# Volume per atom, density and band gap of crystals of space group I-4 that contain sulfur

The 9 crystals of space group I-4 that contain sulfur in the table come with their volume per atom, density and band gap. These are PBEsol results from the unnamed code. The mean atomic mass is not a calculated result. It follows from the formula.

```
crystal,volume per atom (Å³),density (g/cm³),mean atomic mass (u),band gap (eV)
NbSbS4,27.94,3.40,57.15,0.533
BeAu2SnS4,20.34,6.63,81.24,0.000
GaAgSnS4,23.28,4.33,60.65,1.346
Cd4HgS5,24.83,5.42,81.05,0.679
NiCu2SnS4,18.37,4.89,54.09,0.000
Na2AlGaS4,22.36,2.52,33.87,3.048
GeSnS4,25.56,3.46,53.26,1.971
ZnCu2SiS4,17.55,4.13,43.60,1.594
Al2AgAuS4,20.54,4.92,60.88,1.232
```

A larger band gap mostly goes with a lower mean atomic mass here. Al2AgAuS4 and NiCu2SnS4 go against this tendency. Al2AgAuS4 has the larger band gap (1.232 eV against 0.000 eV), but its mean atomic mass is higher (60.88 u against 54.09 u).

With PBEsol, calculated band gaps usually come out below the measured values.